**Table of volume per atom and formation energy for crystals that contain titanium**

The volume per atom and formation energy of 8 crystals that contain titanium were calculated with PBEsol in VASP and are tabulated below.

| crystal | structure | volume per atom (Å³) | formation energy (eV/atom) |
|---|---|---|---|
| Ti5S4 | I4/m | 15.877 | -1.4026 |
| Li7TiO6 | R3 | 8.866 | -2.1033 |
| TiVMo | Imma | 15.481 | 0.2444 |
| TiTaN | P31m | 12.496 | -1.2966 |
| ZrTiSe2S2 | Cmmm | 22.188 | -1.1987 |
| Ti2Al12WMo | I4/mmm | 15.089 | -0.3244 |
| HfTiNb2N4 | P2/m | 10.431 | -1.6027 |
| HfTi4V2N7 | R3m | 9.359 | -1.7201 |

Formation energy and volume per atom tend to rise together, a higher formation energy mostly going with a larger volume per atom. TiVMo departs from this: its formation energy is higher than that of ZrTiSe2S2 (0.2444 eV/atom against -1.1987 eV/atom), yet its volume per atom is smaller (15.481 Å³ against 22.188 Å³). The largest volume per atom, 22.188 Å³, belongs to ZrTiSe2S2, the smallest, 8.866 Å³, to Li7TiO6. Crystals that contain nitrogen, 3 in number, average a volume per atom of 10.762 Å³, the others 15.500 Å³.

The calculations do not establish whether all of these crystals can be made, and some of them exist only on paper.